I calculated the Young's modulus, lattice parameter a and elastic constant C11 of 6 crystals of space group P3_121 with PET-MAD-S 1.6, running UPET 0.3.1, and set out the values in the table below. I have included the mean atomic mass for reference. It is taken from the formula, not computed.

```
crystal,Young's modulus (GPa),a (Å),mean atomic mass (u),C11 (GPa)
CdTe,44.2,4.54,120.0,61.17
Te,21.0,4.64,127.6,22.54
S,12.7,4.66,32.1,7.24
HgTe,18.0,4.68,164.1,23.11
GeO2,64.2,5.00,34.9,58.18
GeS2,35.3,5.90,45.6,39.92
```

- A higher elastic constant C11 goes, in most cases, with a higher Young's modulus.
- I note an exception in CdTe and GeO2. Although CdTe has a higher elastic constant C11 (61.17 GPa) than GeO2 (58.18 GPa), its Young's modulus of 44.2 GPa is lower than the 64.2 GPa found for GeO2.
- The Young's modulus ranges from 12.7 GPa for S to 64.2 GPa for GeO2.